# Point defects in crystals that contain oxygen: maximum atomic spin moment and maximum gap near the Fermi level

The following table gives the maximum atomic spin moment and maximum gap near the Fermi level for 8 point defects in crystals that contain oxygen. The values are results of PBE0 calculations run in the unnamed plane-wave code. The crystal structures had been relaxed with PBE beforehand.

```
crystal,crystal structure,defect,max. spin moment of an atom (μB),max. gap near the Fermi level (eV)
MnO2,P4_2nm,"P-doped, cell of 36 atoms",3.16,1.58
Ni3SO6,R3,"N-doped, cell of 40 atoms",1.71,2.29
MgZnW2O8,P2,"W vacancy (site 2 of 2), cell of 23 atoms",1.25,1.68
YScSi2O7,C2,"Ga-doped, cell of 33 atoms",0.62,5.34
ZrTiPb2O6,Pmm2,"Zr-on-Pb antisite, cell of 30 atoms",0.55,2.96
SrCeO3,P3m1,"Sr vacancy, −1.5% biaxial strain in the (0001) plane, cell of 44 atoms",0.54,2.23
SiO2,P3_121,8.33% Al,0.17,6.75
ScPO4,I-4,"Pb-doped, cell of 24 atoms",0.13,4.54
```

Of all crystals listed, SiO2 with 8.33% Al shows the largest maximum gap near the Fermi level (6.75 eV). At the other end of the range stands P-doped MnO2, with 1.58 eV. The maximum gap near the Fermi level and the maximum atomic spin moment show a broad tendency to run in opposite directions. Crystals with a larger maximum gap near the Fermi level mostly have a smaller maximum atomic spin moment. Against this tendency, Ga-doped YScSi2O7 has a larger maximum gap near the Fermi level than the Sr vacancy in SrCeO3 (5.34 eV and 2.23 eV) but a larger maximum atomic spin moment (0.62 μB and 0.54 μB).